**Calculated band gaps of crystals that contain germanium**

Listed here are 11 crystals that contain germanium with their band gaps. The values come from calculations with revPBE+D3(BJ), run in GPAW 26.7.0. Structural relaxation preceded these calculations and was done with PBEsol. The mean atomic mass is not a calculated result. It follows from the chemical formula.

```
crystal,structure,mean atomic mass (u),band gap (eV)
SiGePb2O8,P-4m2,54,0.7
GeSnO4,Pmn2_1,43,1.1
SiGeSn2O8,Pm,39,1.6
Ge3N4,P6_3/m,39,2.2
Si3Ge2SnN8,C2,33,2.4
SiGeSn2O8,P-4m2,39,2.6
NaGaGe2O6,C2/c,33,3.0
SiGeO4,P-42_1m,27,3.0
Si2GeN4,P2_1/m,26,3.7
NaGaSiGeO6,C2,29,3.7
Si3GeO8,C2/m,24,3.7
```

A larger band gap goes, on the whole, with a lower mean atomic mass. SiGeSn2O8 (P-4m2) runs against this tendency: its band gap of 2.6 eV is larger than that of Si3Ge2SnN8 (2.4 eV), yet its mean atomic mass, 39 u, is higher than the 33 u of Si3Ge2SnN8. The 4 crystals that contain tin have a mean band gap of 1.9 eV. The others average 2.9 eV.